Calculated with PBE in VASP, the volume per atom and maximum atomic spin moment of 15 crystals of space group Cmcm are collected in the table below.

| crystal | volume per atom (Å³) | max. spin moment of an atom (μB) |
|---|---|---|
| RbKNiAs2 | 29.0 | 0.00 |
| Rb2Mn5Sb4 | 26.1 | 3.87 |
| SrIn4Ni | 24.2 | 0.00 |
| Sr2Ca2Fe4Ge3 | 21.6 | 2.13 |
| La2Zn3Fe2Bi | 21.5 | 2.26 |
| LuMnGa2In2 | 21.0 | 3.26 |
| LaCr2Al8Tl2 | 18.8 | 2.30 |
| YGa4Ni | 17.3 | 0.00 |
| La2Al9Co3 | 16.8 | 0.00 |
| Sc3Fe2Ge3 | 16.7 | 0.00 |
| Ga3Fe5Sn2 | 15.2 | 2.22 |
| Ta2Ga2Co5Ge3 | 14.2 | 0.00 |
| Cr2Co5Ge5 | 13.0 | 0.59 |
| Fe2Ni | 11.5 | 2.58 |
| CrMo3B3 | 10.6 | 0.00 |

- For these crystals, knowing the volume per atom says little about the maximum atomic spin moment.
- At 29.0 Å³, the volume per atom of RbKNiAs2 is the largest in the set. That of CrMo3B3, 10.6 Å³, is the smallest.
- The 3 crystals that contain chromium have a mean volume per atom of 14.1 Å³, the others one of 19.6 Å³.